For 6 crystals that contain oxygen we have calculated the net spin moment per atom, density and volume per atom with PBE+U, using GPAW, and the results are collected in the following table. The mean atomic mass needs no calculation of this kind, since the formula determines it.

| crystal | mean atomic mass (u) | net moment per atom (μB) | density (g/cm³) | volume per atom (Å³) |
|---|---|---|---|---|
| NiO (rock salt) | 37.35 | 1.000 | 6.47 | 9.59 |
| MnPbO4 (Cmmm) | 54.36 | 0.504 | 7.40 | 12.20 |
| FeO (rock salt) | 35.92 | 2.005 | 5.87 | 10.16 |
| MnSnO4 (Cmmm) | 39.61 | 0.500 | 5.88 | 11.19 |
| CoO (rock salt) | 37.47 | 1.500 | 6.39 | 9.74 |
| MnO (rock salt) | 35.47 | 2.500 | 5.06 | 11.64 |

On the whole, the net spin moment per atom is smaller where the mean atomic mass is higher. This is a tendency, not a strict law. One departure from the rule is found in MnPbO4, whose mean atomic mass of 54.36 u is higher than the 39.61 u of MnSnO4, while its net spin moment per atom of 0.504 μB is larger than the 0.500 μB of MnSnO4. The largest net spin moment per atom in the table belongs to MnO (2.500 μB), the smallest to MnSnO4 (0.500 μB).